Band gap and effective hole mass of crystals that contain sulfur

For 9 crystals that contain sulfur, the band gap and effective hole mass were calculated at the GLLB-SC level using GPAW. The results are collected in the following table. All structures had been relaxed with r2SCAN+D3(BJ) before these calculations were made. The mean atomic mass is not a result of the calculations. It follows directly from the chemical formula.

```json
[
  {"crystal": "SbAsS3", "structure": "C2/m", "mean atomic mass (u)": 59, "band gap (eV)": 1.41, "hole mass (mₑ)": 0.7},
  {"crystal": "Bi3SbTe5S", "structure": "Cm", "mean atomic mass (u)": 142, "band gap (eV)": 0.70, "hole mass (mₑ)": 0.2},
  {"crystal": "Bi3SbS6", "structure": "Cm", "mean atomic mass (u)": 94, "band gap (eV)": 1.84, "hole mass (mₑ)": 0.9},
  {"crystal": "Hf3Se2S4", "structure": "P-1", "mean atomic mass (u)": 91, "band gap (eV)": 1.75, "hole mass (mₑ)": 0.8},
  {"crystal": "ZrS2", "structure": "CdI2 type", "mean atomic mass (u)": 52, "band gap (eV)": 1.95, "hole mass (mₑ)": 0.9},
  {"crystal": "HfPtSnS6", "structure": "Cm", "mean atomic mass (u)": 76, "band gap (eV)": 2.03, "hole mass (mₑ)": 1.2},
  {"crystal": "Al2Ga6Te3Se3S2", "structure": "Pm", "mean atomic mass (u)": 72, "band gap (eV)": 1.68, "hole mass (mₑ)": 0.4},
  {"crystal": "GeSeS", "structure": "Pc", "mean atomic mass (u)": 61, "band gap (eV)": 2.72, "hole mass (mₑ)": 0.6},
  {"crystal": "HfSeS", "structure": "P2/m", "mean atomic mass (u)": 97, "band gap (eV)": 1.34, "hole mass (mₑ)": 0.3}
]
```

Of all entries, GeSeS has the largest band gap (2.72 eV) and Bi3SbTe5S the smallest (0.70 eV). A larger effective hole mass mostly goes with a larger band gap in this table. The trend does not hold for every pair. Bi3SbS6 has the larger effective hole mass (0.9 mₑ against 0.6 mₑ), yet its band gap is smaller than that of GeSeS (1.84 eV against 2.72 eV). Split the table into the 3 crystals that contain antimony and the rest. The mean band gap is 1.32 eV for the first group and 1.91 eV for the second.